**Crystals that contain gold: maximum atomic spin moments**

We ran LDA calculations in GPAW on 9 crystals that contain gold, and the table shows the resulting maximum atomic spin moments. Structure relaxation was done separately with PBEsol before the calculations shown here. The mean atomic mass is not a result of the calculations but follows directly from the chemical formula.

```
crystal            max. spin moment of an atom (μB)  mean atomic mass (u)
Fe2Co3Au3 (P4mm)                                2.8                 109.9
ZnCo3Au3Pd (P4mm)                               1.8                 117.4
CeAu2Si2 (I4/mmm)                               0.6                 118.0
InCoAgAu (I-4m2)                                1.1                 119.6
NiAu (C2/m)                                     0.3                 127.8
CeAuSb2 (P4/nmm)                                0.4                 145.2
TiAu2 (I4/mmm)                                  0.0                 147.3
In2CoAu4Sn (Pmm2)                               1.7                 149.4
FeAu7 (Fm-3m)                                   2.9                 179.3
```

Knowing the mean atomic mass of a crystal here does not tell you much about its maximum atomic spin moment, since the two are not related in any obvious way.